For 15 crystals that contain oxygen, the maximum atomic spin moments were calculated with r2SCAN, using the unnamed code. The values are collected below. Structural relaxation was done first, with PBEsol, and the calculations here were run on the resulting structures. Unlike the other columns, the mean atomic mass comes from the formula, not from the calculations.

```
crystal	structure	max. spin moment of an atom (μB)	mean atomic mass (u)
ZnCdNi4O8	F-43m	0.9	38.61
Hf2TiRuO8	C222	1.2	52.83
KLaCrO3	Imm2	2.7	46.33
In2CuSnO6	P-6m2	0.8	50.79
VPO4	Cmmm	1.3	24.32
SrMnTeO	Cmcm	3.3	71.54
Sr3ZrTiRuO9	P3m1	1.1	43.13
Sr2NbRuO6	I4/m	0.6	46.52
CrSbO3	P4mm	2.3	44.35
Gd2O3	Ia-3	6.9	72.50
CaRuO3	I4/mcm	1.1	37.83
LiCrSO	P3m1	2.5	26.75
Sr2NiTeO6	I4/m	1.7	45.75
CrInO3	Pnma	2.4	42.96
HfVO4	P2_1/c	0.8	48.90
```

The mean atomic masses do not follow the maximum atomic spin moments in any clear way in these data.